## Calculated formation energy, mean nearest-neighbour distance and density of crystals of space group I422

Calculations with PBEsol in GPAW give the formation energy, mean nearest-neighbour distance and density of the 10 crystals of space group I422 listed below. Unlike the other columns, the mean atomic mass comes from the chemical formula, not from the calculations.

| crystal | formation energy (eV/atom) | mean atomic mass (u) | mean nearest-neighbour distance (Å) | density (g/cm³) |
|---|---|---|---|---|
| ScNbPb4 | −0.017 | 161.11 | 2.988 | 10.68 |
| Cd4AuRh | −0.134 | 124.92 | 2.778 | 10.54 |
| GaIn3Te4 | −0.215 | 115.57 | 2.978 | 6.60 |
| In4CuAg | −0.027 | 105.12 | 2.808 | 8.57 |
| ScNbSn4 | −0.223 | 102.12 | 2.909 | 7.42 |
| GaIn3Se4 | −0.381 | 91.26 | 2.785 | 6.02 |
| ScNbGe4 | −0.238 | 71.40 | 2.728 | 6.41 |
| CsRbAg2F6 | −1.856 | 54.81 | 2.315 | 5.42 |
| BaSrO4 | −1.763 | 48.16 | 1.893 | 5.38 |
| SrCaO4 | −1.871 | 31.95 | 1.834 | 4.27 |

The highest density belongs to ScNbPb4 (10.68 g/cm³), the lowest density to SrCaO4 (4.27 g/cm³). There is a tendency for the density to be higher in crystals whose formation energy is higher. Compare GaIn3Te4 with ScNbSn4: a higher formation energy for GaIn3Te4 (−0.215 eV/atom against −0.223 eV/atom) comes with a lower density (6.60 g/cm³ against 7.42 g/cm³).